Lattice parameter a and maximum zone-centre phonon frequency without LO shift of crystals of space group R3m that contain nitrogen

For 6 crystals of space group R3m that contain nitrogen we calculated the lattice parameter a and maximum zone-centre phonon frequency without LO shift with PBE+D3(BJ), using CP2K, and collected the results in the table below.

| crystal | a (Å) | max. phonon at Γ, no LO shift (cm⁻¹) |
|---|---|---|
| Ag2HN | 4.0653 | 3103 |
| ZnSiN2 | 3.0638 | 1006 |
| AlBSbN | 3.4107 | 803 |
| ZnGeN2 | 3.2121 | 739 |
| GaAlN2 | 3.1490 | 713 |
| Al2PN | 3.4501 | 648 |

Knowing the maximum zone-centre phonon frequency without LO shift of a crystal in this table tells you little about its lattice parameter a. Ag2HN has the largest lattice parameter a in the table, at 4.0653 Å. The smallest lattice parameter a belongs to ZnSiN2, at 3.0638 Å.